The table below contains 11 crystals that contain titanium, together with their formation energy and Young's modulus as calculated in the unnamed plane-wave code with PBE.

```
crystal	structure	formation energy (eV/atom)	Young's modulus (GPa)
TiZnTeC	R3m	0.239	47.77
HfTi2PbO6	P4/mmm	-2.319	90.54
TiSi2SnO8	Cmmm	-2.345	333.49
Mg2ZrTiS6	R3	-1.379	82.58
TiAlCu2	P4mm	-0.200	111.61
Ti3VO8	Cm	-2.851	155.72
HfTi2Pb3O9	P4mm	-2.361	80.19
TiAl	P4/mmm	-0.409	173.86
TiTa2NbC4	R3m	-0.731	510.35
Ti2MnFe	P4/mmm	-0.354	217.88
Ti2NiRuSi2	P2_1/m	-0.814	223.73
```

The highest formation energy in the table belongs to TiZnTeC, at 0.239 eV/atom, and the lowest to Ti3VO8, at -2.851 eV/atom. Knowing the Young's modulus of a crystal in this table gives no clear indication of its formation energy. For the 4 crystals that contain oxygen, the formation energy averages -2.469 eV/atom. The other crystals average -0.521 eV/atom.